### Table of shear modulus and mean nearest-neighbour distance for crystals of four elements

The shear modulus and mean nearest-neighbour distance given below were computed for 11 crystals of four elements at the GFN1-xTB level, with tblite used for all runs.

```json
[
  {"crystal": "AlGa4InAs6", "structure": "Cm", "shear modulus (GPa)": 27, "mean nearest-neighbour distance (Å)": 2.467},
  {"crystal": "Al2Ga5As6P", "structure": "R3m", "shear modulus (GPa)": 29, "mean nearest-neighbour distance (Å)": 2.455},
  {"crystal": "Al2Ga6As7P", "structure": "P3m1", "shear modulus (GPa)": 29, "mean nearest-neighbour distance (Å)": 2.455},
  {"crystal": "Al4SbAsP2", "structure": "I-42m", "shear modulus (GPa)": 30, "mean nearest-neighbour distance (Å)": 2.404},
  {"crystal": "Al8As4P3N", "structure": "R3m", "shear modulus (GPa)": 30, "mean nearest-neighbour distance (Å)": 2.275},
  {"crystal": "Si4Ge5Sn2C", "structure": "Cm", "shear modulus (GPa)": 32, "mean nearest-neighbour distance (Å)": 2.327},
  {"crystal": "Ga6As4PN", "structure": "Cm", "shear modulus (GPa)": 33, "mean nearest-neighbour distance (Å)": 2.336},
  {"crystal": "Ga6As3P2N", "structure": "P31m", "shear modulus (GPa)": 35, "mean nearest-neighbour distance (Å)": 2.307},
  {"crystal": "ScGa6InN8", "structure": "P-42m", "shear modulus (GPa)": 44, "mean nearest-neighbour distance (Å)": 1.999},
  {"crystal": "Si5Ge3PbC3", "structure": "P3m1", "shear modulus (GPa)": 44, "mean nearest-neighbour distance (Å)": 2.117},
  {"crystal": "Si5Ge3SnC3", "structure": "Pm", "shear modulus (GPa)": 46, "mean nearest-neighbour distance (Å)": 2.089}
]
```

A higher shear modulus mostly goes together with a smaller mean nearest-neighbour distance in this table. An exception is found for Ga6As4PN and Al8As4P3N: Ga6As4PN has the higher shear modulus of the two (33 GPa against 30 GPa), yet its mean nearest-neighbour distance is larger (2.336 Å against 2.275 Å). Of all entries, AlGa4InAs6 has the largest mean nearest-neighbour distance, at 2.467 Å, while ScGa6InN8 has the smallest mean nearest-neighbour distance, at 1.999 Å.